The following table lists 17 crystals of two elements together with their net spin moments per atom, values that were obtained from PBE calculations carried out in Quantum ESPRESSO 7.5. It should be kept in mind that the mean atomic mass is determined by the formula and is not an outcome of the calculations.

```
crystal	structure	net moment per atom (μB)	mean atomic mass (u)
Mn2Al5	P4/mbm	0.575	34.97
Cr2Cl5	C2/c	1.000	40.18
Fe3Co	Fm-3m	2.361	56.62
Fe2Ni3	Immm	1.450	57.55
Ni5Pt	Cmmm	0.628	81.42
CoPd	Imma	1.103	82.68
Zn13Fe	C2/m	0.055	64.70
FeW	CsCl type	0.911	119.84
Ti3Ta	Fm-3m	0.294	81.14
Ag3Ir	Pnnm	0.150	128.96
Fe3Ni5	Pmm2	1.376	57.62
MnSb	NiAs type	1.586	88.35
CoO	Cmc2_1	0.000	37.47
CoAs	Pnma	0.116	66.93
NiPt	P3m1	0.492	126.89
Fe4Co	I4/mmm	2.363	56.46
FeCl2	rutile	1.333	42.25
```

The mean atomic mass offers little guidance as to the net spin moment per atom here, since the two show no clear connection across the table. Taken as a group, the 7 crystals that contain iron show a mean net spin moment per atom of 1.407 μB, compared with 0.594 μB for the others.